Calculations with LDA in SIESTA yield the band gap and ionisation energy of the 16 films that contain antimony in the table. The geometries come from an earlier relaxation with PBEsol.

| crystal | crystal structure | film | band gap (eV) | ionisation energy (eV) |
|---|---|---|---|---|
| B2SbAs(11-20) | R3m | 3.5 Å | 1.12 | 5.34 |
| Al6SbAsP4(010) | Cm | 17.9 Å | 0.52 | 5.12 |
| AlGaSbP(11-20) | P3m1 | 6.1 Å | 0.35 | 5.10 |
| Al4GaSb2As3(11-20) | R3m | 8.3 Å | 0.85 | 5.10 |
| Al4GaSb5(11-20) | R3m | 4.4 Å | 1.36 | 5.10 |
| Al2InSbAs2(100) | Imm2 | 6.3 Å | 0.15 | 5.06 |
| Al2SbAs(11-20) | R3m | 10.5 Å | 0.46 | 5.02 |
| AlGaIn2Sb4(11-20) | P3m1 | 6.7 Å | 0.56 | 5.02 |
| Sb4Te5Se(010) | Cm | 8.5 Å | 0.73 | 4.98 |
| In3SbAs2(11-20) | P3m1 | 6.6 Å | 0.32 | 4.93 |
| Ga3In2Sb5(11-20) | R3m | 4.4 Å | 1.06 | 4.92 |
| In3Sb2As(11-20) | P3m1 | 9.0 Å | 0.76 | 4.79 |
| AlGaInSb3(010) | Imm2 | 8.9 Å | 0.63 | 4.70 |
| InSb(110) | zinc blende | 13.8 Å | 0.51 | 4.61 |
| GaSb(110) | zinc blende | 13.0 Å | 0.43 | 4.57 |
| BaCd2Sb2(10-11) | P-3m1 | 3.7 Å | 0.72 | 3.92 |

Of the crystals listed, Al4GaSb5(11-20) has the largest band gap, at 1.36 eV, and Al2InSbAs2(100) the smallest band gap, at 0.15 eV. No clear relation between ionisation energy and band gap emerges from the table. Al6SbAsP4(010) and Al4GaSb5(11-20) have nearly the same ionisation energy, 5.12 eV and 5.10 eV, but clearly different values of band gap, 0.52 eV and 1.36 eV.